For 8 crystals of four elements, net spin moments per atom were calculated with LDA+U using SIESTA 5.4.2. The results are listed below. Geometries come from an earlier relaxation with r2SCAN. Mean atomic mass is taken from the formula and is not an output of the calculations.

\begin{tabular}{lrr}
\hline
crystal & mean atomic mass (u) & net moment per atom (μB) \\
\hline
BaSrMn2O6 (P-6m2) & 43 & 0.600 \\
HfTiNi2O6 (R3) & 44 & 0.400 \\
BaFe2P2O8 (P-1) & 34 & 0.615 \\
Cr4CdCoO8 (F-43m) & 36 & 1.071 \\
CsLiCoF4 (P4/mmm) & 39 & 0.000 \\
V2WMoO10 (P-4) & 39 & 0.143 \\
CaCr4CoO8 (F-43m) & 31 & 1.071 \\
MgCr4CoO8 (F-43m) & 30 & 1.071 \\
\hline
\end{tabular}

The 3 crystals that contain chromium have a mean net spin moment per atom of 1.071 μB. The others average 0.352 μB. Net spin moment per atom generally runs against mean atomic mass: crystals whose mean atomic mass is higher mostly have a smaller net spin moment per atom. HfTiNi2O6 and CsLiCoF4 do not fit this pattern. Mean atomic mass is higher for HfTiNi2O6 (44 u against 39 u), while its net spin moment per atom is larger (0.400 μB against 0.000 μB).